For this exercise we calculated the band gaps of 10 crystals of space group Fm-3m with PBEsol, using FLEUR MaX-R8.1, and collected the results in the table. The crystal structures had been relaxed with PBE before these calculations. Unlike the other values, the mean atomic mass needs no calculation beyond the formula. Whether all of these crystals can be made is not something these calculations can show, and some of them exist only on paper.

| crystal | mean atomic mass (u) | band gap (eV) |
|---|---|---|
| Fe3Mo | 65.9 | 0.00 |
| Ba2CoMoO6 | 52.6 | 0.00 |
| BaSrTi2O6 | 41.7 | 1.74 |
| K3ScI6 | 92.4 | 2.31 |
| TaAg3 | 126.1 | 0.00 |
| Sr2AlSbO6 | 42.0 | 1.79 |
| Rb2KScH6 | 26.1 | 2.79 |
| Ba2RuSnO6 | 59.0 | 0.00 |
| Cs2LiLaBr6 | 89.1 | 3.78 |
| FeMo3 | 85.9 | 0.00 |

The 3 crystals that contain molybdenum have a mean band gap of 0.00 eV, the others one of 1.77 eV. The mean atomic mass does not follow the band gap in any recognisable way in this set.